## Calculated minimum direct gaps for crystals of two elements

For 11 crystals of two elements, the minimum direct gaps were calculated with PBEsol using FLEUR, and the results are collected in the table below. Note on method: the structures were relaxed with r2SCAN ahead of, and independently of, the calculations reported here. The mean atomic mass is not a calculated result but follows directly from the chemical formula.

<table>
<tr><th>crystal</th><th>mean atomic mass (u)</th><th>minimum direct gap (eV)</th></tr>
<tr><td>LiF (CsCl type)</td><td>13</td><td>8.642</td></tr>
<tr><td>LiCl (rock salt)</td><td>21</td><td>6.256</td></tr>
<tr><td>Mg3As2 (Pn-3m)</td><td>45</td><td>0.707</td></tr>
<tr><td>Cs2O (Pnnm)</td><td>94</td><td>1.145</td></tr>
<tr><td>MoN2 (P-6m2)</td><td>41</td><td>1.230</td></tr>
<tr><td>InP (P4_2/mnm)</td><td>73</td><td>0.636</td></tr>
<tr><td>Sn3N4 (Fd-3m)</td><td>59</td><td>0.464</td></tr>
<tr><td>AlAs (wurtzite)</td><td>51</td><td>1.715</td></tr>
<tr><td>BN (zinc blende)</td><td>12</td><td>8.770</td></tr>
<tr><td>GaN (NiAs type)</td><td>42</td><td>1.723</td></tr>
<tr><td>CsAu (CsCl type)</td><td>165</td><td>1.579</td></tr>
</table>

The largest minimum direct gap in the table belongs to BN (8.770 eV). The smallest minimum direct gap belongs to Sn3N4 (0.464 eV). There is a general tendency for the minimum direct gap to be smaller where the mean atomic mass is higher, although the pattern is not strict. One departure from the trend involves CsAu and Mg3As2. The mean atomic mass is 165 u for CsAu and 45 u for Mg3As2, whereas the minimum direct gap is 1.579 eV and 0.707 eV respectively, so the minimum direct gap of CsAu is larger despite its higher mean atomic mass. Cs2O and Sn3N4 also run against the tendency, in that the higher mean atomic mass belongs to Cs2O (94 u, against 59 u for Sn3N4), while the minimum direct gap of Cs2O, 1.145 eV, is larger than the 0.464 eV found for Sn3N4.